In this exercise we work with 7 crystals that contain oxygen, whose band gap and minimum optical phonon frequency were computed at the PBE level in GPAW.

| crystal | band gap (eV) | min. optical phonon at Γ (cm⁻¹) |
|---|---|---|
| RuO2 (rutile) | 0.000 | 182 |
| HfSi2GeO8 (I-4m2) | 1.261 | -83 |
| ScCuTeO (Pmm2) | 0.000 | 47 |
| Bi2SeO2 (I4/mmm) | 0.407 | 23 |
| ZnO (P6_422) | 0.300 | 42 |
| MgTaNbO6 (P4_2nm) | 2.457 | -61 |
| TaO2F (P4/mmm) | 1.527 | -141 |

If the rows are compared pairwise, the one with the larger band gap usually has the lower minimum optical phonon frequency. Against the tendency, MgTaNbO6 combines a larger band gap than HfSi2GeO8 (2.457 eV against 1.261 eV) with a minimum optical phonon frequency that is higher (-61 cm⁻¹ against -83 cm⁻¹). Look at the sign of each phonon frequency in the table. A negative sign indicates an imaginary frequency, and this means the structure is unstable in the present form. Keep in mind that some of these crystals exist only on paper, and calculations like these do not tell us whether all of them can be made.